## Volume per atom and density of crystals that contain fluorine

This table holds calculated values for 13 crystals that contain fluorine. It gives their volume per atom and density. PBE+D3(BJ) in CP2K 2026.2 was used. Mean atomic mass is fixed by the formula. It is not an output of the calculations.

| crystal | structure | volume per atom (Å³) | mean atomic mass (u) | density (g/cm³) |
|---|---|---|---|---|
| CsRbF2 | P4/mmm | 25.59 | 64.1 | 4.16 |
| Ba2Cl3F | Pmc2_1 | 26.76 | 66.7 | 4.14 |
| Hg2AsF | P3m1 | 23.48 | 123.8 | 8.75 |
| CuGePF | P4/mmm | 14.68 | 46.5 | 5.26 |
| CsLaNF | R3m | 22.64 | 76.2 | 5.59 |
| Sr2CaMgF8 | I4/mmm | 14.40 | 32.6 | 3.76 |
| BaBrF | P4/nmm | 25.96 | 78.7 | 5.04 |
| CsPbIF2 | Pmmm | 31.41 | 101.0 | 5.34 |
| Ba4Cl5F3 | Pm | 26.21 | 65.3 | 4.14 |
| LuAgNF | R3m | 15.16 | 79.0 | 8.65 |
| CsP4F13 | I-4 | 17.74 | 28.0 | 2.62 |
| CsKF2 | P4/mmm | 24.40 | 52.5 | 3.57 |
| SrCa2F6 | Immm | 14.64 | 31.3 | 3.55 |

The density is highest for Hg2AsF (8.75 g/cm³) and lowest for CsP4F13 (2.62 g/cm³). The density and the mean atomic mass tend to rise together. A higher density mostly goes with a higher mean atomic mass. The tendency does not hold for CuGePF and Ba2Cl3F. The density of CuGePF is higher (5.26 g/cm³, against 4.14 g/cm³ for Ba2Cl3F). Its mean atomic mass is lower (46.5 u, against 66.7 u). Density is mean atomic mass divided by volume per atom. Ba2Cl3F has heavier atoms than CuGePF. But its volume per atom is 26.76 Å³, against 14.68 Å³. So Ba2Cl3F is the less dense one. Hg2AsF and LuAgNF are close in density (8.75 g/cm³ and 8.65 g/cm³). They are far apart in mean atomic mass (123.8 u and 79.0 u).